### Computed work function and surface energy of films with (100) faces

The table lists work function and surface energy for 13 films with (100) faces. We compute every value with PBE, running Quantum ESPRESSO.

| crystal | crystal structure | film | work function (eV) | surface energy (J/m²) |
|---|---|---|---|---|
| SrSi(100) | Cmcm | 4.8 Å | 2.8 | 0.8 |
| TiSi(100) | Pnma | 16.3 Å | 2.9 | 2.3 |
| Ca2MgPdPt(100) | Imm2 | 8.7 Å | 3.2 | 0.9 |
| Ti2N(100) | rutile | 19.8 Å | 3.3 | 2.8 |
| InBi(100) | P4/nmm | 7.4 Å | 4.0 | 0.4 |
| Ta2WMo2(100) | C2/m | 19.6 Å | 4.0 | 2.9 |
| LiFeAs(100) | P4/nmm | 7.6 Å | 4.1 | 1.1 |
| WMoSi4(100) | Cmmm | 6.8 Å | 4.2 | 2.2 |
| TaWSi2Ge2(100) | C2/m | 16.4 Å | 4.3 | 1.7 |
| ZrCoP2(100) | P4/nmm | 5.4 Å | 4.4 | 1.6 |
| Ir2SiGe(100) | P2_1 | 9.7 Å | 4.6 | 1.0 |
| NiCu6(100) | C2/m | 4.2 Å | 4.7 | 1.5 |
| Co2NiSi6(100) | I4/mmm | 5.7 Å | 4.9 | 1.6 |

Surface energy goes up and down with no clear relation to work function in these crystals. The work function runs from 2.8 eV for SrSi(100) up to 4.9 eV for Co2NiSi6(100).